For 13 gallium vacancies, we calculated defect formation energy and maximum shift of a host atom with MACE-MPA-0+D3(BJ), using MACE. The results are given in the following table.

```
crystal     crystal structure                                                            defect  defect formation energy (eV)  max. shift of a host atom (Å)
AlGaS3                    R3c                                      Ga vacancy, cell of 39 atoms                           3.2                          0.151
Ga4TeSeS2                   –  Ga vacancy (next to 1 Ga, 2 S and 1 Se), sheet, cell of 31 atoms                           2.1                          1.257
Al2GaN3                    Cm                        Ga vacancy (site 2 of 2), cell of 35 atoms                           6.8                          0.223
Ga4TeSe2S                P3m1                        Ga vacancy (site 2 of 4), cell of 31 atoms                           1.3                          1.727
Al2Ga2BP5                 R3m                        Ga vacancy (site 1 of 2), cell of 29 atoms                           2.8                          0.283
Mg2AlGa3O8                 Cm                        Ga vacancy (4-fold site), cell of 27 atoms                           9.2                          0.253
GaIn3Se4                 P3m1                                      Ga vacancy, cell of 31 atoms                           1.9                          1.284
GaAs              zinc blende                                      Ga vacancy, cell of 31 atoms                           2.2                          0.285
Ga2O3                    R-3c                                      Ga vacancy, cell of 39 atoms                           9.5                          0.186
Ga2TeSe                     –       Ga vacancy (next to 1 Ga and 3 Se), sheet, cell of 63 atoms                           1.7                          1.367
Al3Ga4As7                  C2                        Ga vacancy (site 1 of 2), cell of 27 atoms                           2.9                          0.307
GaInN2                    R3m                                      Ga vacancy, cell of 27 atoms                           6.6                          0.330
Ga3InSe4                 P3m1                        Ga vacancy (site 1 of 3), cell of 31 atoms                           2.4                          0.778
```

Of all entries, the Ga vacancy in Ga4TeSe2S shows the lowest defect formation energy, 1.3 eV, and the Ga vacancy in Ga2O3 the highest, 9.5 eV. When the crystals are compared pairwise, the one with the larger maximum shift of a host atom mostly has the lower defect formation energy. An exception is found in the Ga vacancy in Mg2AlGa3O8 and the Ga vacancy in AlGaS3. The maximum shift of a host atom is 0.253 Å for the Ga vacancy in Mg2AlGa3O8 and 0.151 Å for the Ga vacancy in AlGaS3, so the Ga vacancy in Mg2AlGa3O8 has the larger maximum shift of a host atom, while its defect formation energy, 9.2 eV, is higher than that of the Ga vacancy in AlGaS3, 3.2 eV. If the table is split into the 5 crystals that contain selenium and the remainder, the mean defect formation energy is 1.9 eV in the first group and 5.4 eV in the second.